This table contains 10 sheets that contain zirconium. For each, the energy above the bulk and band gap were calculated with r2SCAN+D3(BJ) in GPAW.

| crystal | form | energy above the bulk (J/m²) | band gap (eV) |
|---|---|---|---|
| ZrSnSe2S2 | single layer | 0.30 | 0.2 |
| ZrPtSn2Se8 | single layer | 0.31 | 0.6 |
| ZrSnS4 | 2 layers | 0.31 | 0.6 |
| ZrSnSe4 | 2 layers | 0.33 | 0.0 |
| Zr3Se2S4 | 2 layers | 0.34 | 1.2 |
| ZrS2 | 4 layers | 0.35 | 1.3 |
| ZrS3 | single layer | 0.36 | 1.5 |
| ZrSeS | 5 layers | 0.36 | 0.8 |
| ZrHf2TiSe8 | 2 layers | 0.37 | 0.5 |
| ZrTaSe2S2 | single layer | 0.41 | 0.0 |

The energy above the bulk ranges from 0.30 J/m² for ZrSnSe2S2 to 0.41 J/m² for ZrTaSe2S2. Ordering the crystals by energy above the bulk gives no recognisable order in the band gap. For the 4 crystals that contain tin, the mean energy above the bulk is 0.31 J/m². The remaining entries average 0.36 J/m².